Using Quantum ESPRESSO 7.5 at the PBEsol level, the formation energy and mean nearest-neighbour distance were computed for 10 crystals of four elements, and the table below reports them. The mean atomic mass is not a calculated result. It follows directly from the chemical formula.

| crystal | formation energy (eV/atom) | mean nearest-neighbour distance (Å) | mean atomic mass (u) |
|---|---|---|---|
| Zn2GeSnO6 (C2/m) | -1.600 | 1.914 | 42 |
| AlGa4InN6 (P3) | -0.664 | 1.938 | 42 |
| Sr2TaGaO6 (P4/mbm) | -2.850 | 2.085 | 52 |
| La2CdSnO6 (P2_1/c) | -2.477 | 2.145 | 60 |
| Ba2Zr2Pt3O8 (I4/mmm) | -1.507 | 2.186 | 78 |
| TiCo6Si2Ge4 (P-6m2) | -0.450 | 2.384 | 58 |
| MnFeNiPd (P3m1) | 0.082 | 2.397 | 69 |
| VCuI2F (P2/m) | -0.768 | 2.404 | 77 |
| CdHg4Te4Se (R3m) | -0.174 | 2.771 | 150 |
| CsRbSn2Cl6 (P4/mmm) | -1.479 | 2.972 | 67 |

As a broad tendency, the crystals with a larger mean nearest-neighbour distance are also the ones with a higher mean atomic mass, though not in every case. The tendency does not hold for CsRbSn2Cl6 and Ba2Zr2Pt3O8. Here the crystal with the larger mean nearest-neighbour distance is CsRbSn2Cl6 (2.972 Å against 2.186 Å), but the mean atomic mass of CsRbSn2Cl6 (67 u) is lower than that of Ba2Zr2Pt3O8 (78 u). Among all entries, CsRbSn2Cl6 shows the largest mean nearest-neighbour distance and Zn2GeSnO6 the smallest mean nearest-neighbour distance, with values of 2.972 Å and 1.914 Å respectively. It should be kept in mind that these results do not show whether the crystals can all be made, as some are purely theoretical.